### Tabulated density of states near the Fermi level, formation energy and density for crystals that contain nitrogen

The table below lists the density of states near the Fermi level, formation energy and density of 10 crystals that contain nitrogen. All values were calculated with LDA using VASP 6.6.1.

```
crystal           DOS within 0.2 eV of the Fermi level (states/eV per atom)  formation energy (eV/atom)  density (g/cm³)
W2N (I4_1/amd)                                                          0.6                       -0.38            17.91
W3N2 (R-3m)                                                             0.5                       -0.24            17.36
Ti2Nb3N5 (P-6m2)                                                        0.5                       -1.69             7.35
ZrTi3N4 (Pm-3m)                                                         0.4                       -2.10             6.12
TaNb2CN2 (Immm)                                                         0.4                       -1.16            10.69
Ti3CN2 (P-3m1)                                                          0.4                       -1.78             5.45
ZrHf2TiN4 (Cm)                                                          0.4                       -2.18            10.61
NbAlN2 (R-3m)                                                           0.2                       -1.48             6.65
Si2CN (R-3m)                                                            0.2                        0.07             3.97
AlBPN (P3m1)                                                            0.1                       -0.51             2.70
```

A tendency is seen for the density to increase with the density of states near the Fermi level: crystals with a higher density of states near the Fermi level mostly show a higher density. An exception is provided by Ti2Nb3N5 and TaNb2CN2. The density of states near the Fermi level is higher for Ti2Nb3N5, at 0.5 states/eV per atom compared with 0.4 states/eV per atom, yet the density of Ti2Nb3N5 is lower, at 7.35 g/cm³ compared with 10.69 g/cm³.